### A table of volume per atom, density and Young's modulus for crystals of space group C2/c that contain oxygen

The table below collects the volume per atom, density and Young's modulus for 10 crystals of space group C2/c that contain oxygen, computed with rigid-ion Morse in LAMMPS. The mean atomic mass column isn't a calculated result, since it simply follows from the formula. Calculations like these do not tell us whether every one of these crystals can actually be made, and some exist only on paper.

```
crystal,mean atomic mass (u),volume per atom (Å³),density (g/cm³),Young's modulus (GPa)
Ba2MnO3,63,18.29,5.715,71.1
Sr2MnO3,46,16.03,4.803,64.6
SrCoGe2O6,39,13.10,4.917,101.9
ZrSi2O6,27,12.62,3.559,178.9
MgTiO3,24,11.98,3.331,103.0
SrNiSi2O6,30,11.74,4.221,153.2
SrZnSi2O6,31,11.71,4.326,145.3
MgZnSi2O6,24,11.11,3.616,144.1
SiGe2SnO8,35,9.72,5.978,366.3
Al2SiO5,20,8.49,3.963,302.9
```

Broadly, crystals with a higher Young's modulus have a smaller volume per atom, though not every pair follows this. One exception is ZrSi2O6 against MgZnSi2O6: ZrSi2O6 has the higher Young's modulus (178.9 GPa against 144.1 GPa), yet its volume per atom is larger, 12.62 Å³ against 11.11 Å³. If we look down the Young's modulus column, SiGe2SnO8 has the highest Young's modulus, 366.3 GPa, while Sr2MnO3 has the lowest Young's modulus, 64.6 GPa. On average, the 6 crystals that contain silicon come to a Young's modulus of 215.1 GPa, while the remaining crystals average 85.2 GPa.